Table of density and volume per atom for crystals that contain germanium

This page collects the density and volume per atom of 7 crystals that contain germanium, as calculated with GFN1-xTB in tblite. The mean atomic mass was worked out from the formula of each crystal, not from the calculations.

```
crystal   structure  density (g/cm³)  volume per atom (Å³)  mean atomic mass (u)
SiGeSn2        P2/c             5.09                27.577                    85
SiGeSn           Cm             4.71                25.804                    73
Ge7C          P-43m             5.08                21.260                    65
SiGe5Sn4       Imm2             5.28                27.214                    87
SiGeC14        Imm2             3.93                 7.094                    17
Ge2Sn         P-3m1             5.39                27.113                    88
Ge7Pb          P3m1             5.67                26.183                    89
```

Broadly speaking, crystals whose mean atomic mass is higher mostly have a higher density too. Comparing SiGeSn and Ge7C shows an exception. The mean atomic mass is higher for SiGeSn (73 u) than for Ge7C (65 u). The density, however, is lower for SiGeSn (4.71 g/cm³) than for Ge7C (5.08 g/cm³). Although the atoms of SiGeSn are heavier, it is the less dense of the two because they take up more room (25.804 Å³ per atom against 21.260 Å³ for Ge7C). Averaged over the 4 entries that contain silicon, the density comes to 4.75 g/cm³, against 5.38 g/cm³ for the remaining crystals. The density is highest for Ge7Pb and lowest for SiGeC14, at 5.67 g/cm³ and 3.93 g/cm³ respectively.